# Calculated density of states near the Fermi level and work function of films with (110) faces

Consider 18 films with (110) faces. For each of them, density of states near the Fermi level and work function were calculated with optB88-vdW, using CP2K 2026.2, and the results are collected in the table. All geometries come from an earlier relaxation with PBEsol.

```
crystal       crystal structure                    film  DOS within 0.2 eV of the Fermi level (states/eV per atom)  work function (eV)
AlGaPt2(110)                  –  9 Å, Ga at the surface                                                       0.44               4.896
PdSe2(110)                 Pa-3                   6.7 Å                                                       0.58               5.158
LaSe(110)                     –  8 Å, La at the surface                                                       0.61               2.755
AlInPt2(110)                  –  9 Å, In at the surface                                                       0.47               4.212
TaNbC2(110)              P4/mmm                   8.9 Å                                                       0.42               3.846
Ti4CuAg(110)             P4/mmm                   8.2 Å                                                       1.44               4.079
ZrHfN2(110)              P4/mmm                   6.8 Å                                                       0.38               2.527
LaPbSe2(110)                  –  8 Å, Pb at the surface                                                       0.54               3.712
TiTaSi4(110)               F222                   8.3 Å                                                       0.54               4.437
NaAuPb(110)                Fmmm                   4.9 Å                                                       0.55               3.642
AlPt2Si(110)                  –  9 Å, Si at the surface                                                       0.41               5.130
Ta(110)                     bcc                   4.6 Å                                                       1.45               4.966
TaTe3S(110)                   –   9 Å, S at the surface                                                       0.47               4.370
In2Te(110)                 C2/m                  12.4 Å                                                       0.36               4.328
Pd(110)                     fcc                  11.0 Å                                                       2.15               5.042
W2MoSi6(110)             I4/mmm                   9.1 Å                                                       0.46               4.507
WMoSi4(110)              P4/mmm                   9.0 Å                                                       0.45               4.453
TiWSi4(110)                F222                   8.1 Å                                                       0.50               4.486
```

The work function ranges from 2.527 eV for ZrHfN2(110) up to 5.158 eV for PdSe2(110). For this set, knowing work function tells us little about density of states near the Fermi level. Similar work function does not guarantee similar density of states near the Fermi level, as AlGaPt2(110) (4.896 eV, 0.44 states/eV per atom) and Ta(110) (4.966 eV, 1.45 states/eV per atom) show.